**Data on density of states near the Fermi level, band gap, volume per atom and formation energy for crystals of space group I4mm**

The table below holds the density of states near the Fermi level, band gap, volume per atom and formation energy of 6 crystals of space group I4mm, obtained from LDA calculations performed in CP2K 2026.2.

```
crystal     DOS within 0.2 eV of the Fermi level (states/eV per atom)  band gap (eV)  volume per atom (Å³)  formation energy (eV/atom)
Cd4SnTe2S3                                                        0.2           0.00                 23.28                     -0.4046
InCuBi                                                            0.4           0.00                 21.70                      0.1977
LaGa3Cu                                                           0.3           0.00                 18.21                     -0.5919
GaMoAs                                                            0.2           0.00                 14.63                     -0.2682
MoSiGe                                                            0.1           0.00                 13.80                     -0.3236
YScBN3                                                            0.1           0.00                 11.31                     -1.0688
```

Among these crystals, the volume per atom of Cd4SnTe2S3 is largest, at 23.28 Å³. That of YScBN3 is smallest, at 11.31 Å³. A larger volume per atom mostly goes with a higher density of states near the Fermi level. Cd4SnTe2S3 departs from this trend: its volume per atom of 23.28 Å³ exceeds the 18.21 Å³ of LaGa3Cu, yet its density of states near the Fermi level of 0.2 states/eV per atom is lower than the 0.3 states/eV per atom of LaGa3Cu.

Band gaps calculated with LDA are usually smaller than measured values.